**Formation energy, maximum zone-centre phonon frequency without LO shift and density of crystals of space group I4/m**

This table holds formation energy, maximum zone-centre phonon frequency without LO shift and density for 13 crystals of space group I4/m. The values come from MACE-MPA-0 calculations run in MACE.

| crystal | formation energy (eV/atom) | max. phonon at Γ, no LO shift (cm⁻¹) | density (g/cm³) |
|---|---|---|---|
| Tl2Te5 | -0.07 | 135 | 7.065 |
| Al4Rh | -0.42 | 332 | 4.705 |
| Na4RuO4 | -1.39 | 622 | 3.402 |
| Sr2PtSeO6 | -1.64 | 521 | 6.835 |
| Mg4CdO5 | -2.44 | 529 | 4.570 |
| Sr2NbSbO6 | -2.56 | 690 | 5.451 |
| Ba2ZrPbO6 | -2.63 | 690 | 7.008 |
| Sr2HfPbO6 | -2.70 | 724 | 7.511 |
| La2TiPbO6 | -2.83 | 703 | 6.970 |
| Mg2ZrTiO6 | -2.83 | 885 | 3.988 |
| Ca2ZrTiO6 | -3.30 | 799 | 4.163 |
| Sr2ZrTiO6 | -3.33 | 781 | 5.116 |
| Lu2ScTiO6 | -3.36 | 749 | 7.627 |

For the maximum zone-centre phonon frequency without LO shift, the two ends of the table are Tl2Te5 at 135 cm⁻¹ and Mg2ZrTiO6 at 885 cm⁻¹. In most pairs, the crystal with the higher maximum zone-centre phonon frequency without LO shift has the lower formation energy. Compare Mg2ZrTiO6 with Lu2ScTiO6. With 885 cm⁻¹, Mg2ZrTiO6 has a higher maximum zone-centre phonon frequency without LO shift than Lu2ScTiO6 (749 cm⁻¹), and still its formation energy of -2.83 eV/atom is higher than that of Lu2ScTiO6, which is -3.36 eV/atom.